### Electron affinity and minimum direct gap of films that contain oxygen

Here we look at 7 films that contain oxygen. Their electron affinity and minimum direct gap were calculated with r2SCAN in VASP 6.6.1 and are given in the table. All structures used here had first been relaxed with PBEsol.

```
crystal         crystal structure    film  electron affinity (eV)  minimum direct gap (eV)
PtGeO3(010)                    Cc  11.7 Å                   5.311                      0.7
CaSb2O6(11-20)              P-31m  10.5 Å                   5.220                      2.3
Zn3CdO4(11-20)               P3m1   8.2 Å                   4.726                      1.3
SiO2(100)                  Pna2_1  12.7 Å                   4.247                      2.9
MgZn3O4(11-20)               P3m1   6.5 Å                   3.860                      2.3
HfSiO4(100)                P4/nbm  10.1 Å                   3.371                      4.5
LaYO3(010)                 P2_1/m   3.8 Å                   1.123                      4.0
```

The electron affinity and the minimum direct gap mostly move in opposite directions here. Not every pair fits. CaSb2O6(11-20) has an electron affinity of 5.220 eV and Zn3CdO4(11-20) one of 4.726 eV, so the electron affinity of CaSb2O6(11-20) is larger, but the minimum direct gap of CaSb2O6(11-20) is larger: 2.3 eV, compared with 1.3 eV for Zn3CdO4(11-20). With electron affinities of 5.311 eV and 5.220 eV, PtGeO3(010) and CaSb2O6(11-20) are nearly alike in this respect, yet the minimum direct gap of PtGeO3(010) is 0.7 eV and that of CaSb2O6(11-20) is 2.3 eV.